The density of states near the Fermi level, mean nearest-neighbour distance and surface energy given below were computed for 11 films that contain scandium at the PBE level, with GPAW 26.7.0 used for all runs.

| crystal | crystal structure | film | DOS within 0.2 eV of the Fermi level (states/eV per atom) | mean nearest-neighbour distance (Å) | surface energy (J/m²) |
|---|---|---|---|---|---|
| ScVGe4(110) | F222 | 4.4 Å | 0.6 | 2.61 | 0.9 |
| ScGe(010) | Cmcm | 15.2 Å | 0.5 | 2.73 | 1.0 |
| ScAg(110) | CsCl type | 14.6 Å | 1.0 | 2.91 | 1.1 |
| Sc2In(11-20) | P6_3/mmc | 7.6 Å | 1.4 | 3.00 | 1.1 |
| ScAu2(001) | I4/mmm | 4.4 Å | 0.8 | 2.93 | 1.1 |
| Sc2BC2(110) | I4/mmm | 9.4 Å | 0.3 | 1.77 | 1.2 |
| ScZnAlPd(110) | F-43m | 6.8 Å | 0.6 | 2.67 | 1.2 |
| ScAuGe(11-20) | P6_3mc | 6.5 Å | 0.5 | 2.69 | 1.3 |
| ScCu3(100) | I4/mmm | 5.9 Å | 0.6 | 2.64 | 1.3 |
| ScVSi4(110) | F222 | 6.3 Å | 0.5 | 2.46 | 1.6 |
| ScTaC2(11-20) | R-3m | 4.8 Å | 0.5 | 2.17 | 3.3 |

Of all entries, Sc2In(11-20) has the largest mean nearest-neighbour distance, at 3.00 Å, while Sc2BC2(110) has the smallest mean nearest-neighbour distance, at 1.77 Å. Where a crystal has a larger mean nearest-neighbour distance than another, its density of states near the Fermi level is in most cases higher as well. An exception is found for ScGe(010) and ScVGe4(110): ScGe(010) has the larger mean nearest-neighbour distance of the two (2.73 Å against 2.61 Å), yet its density of states near the Fermi level is lower (0.5 states/eV per atom against 0.6 states/eV per atom). Likewise, for ScAuGe(11-20) and ScCu3(100) the mean nearest-neighbour distance is larger for ScAuGe(11-20) (2.69 Å against 2.64 Å), while the density of states near the Fermi level of ScAuGe(11-20) is lower (0.5 states/eV per atom against 0.6 states/eV per atom).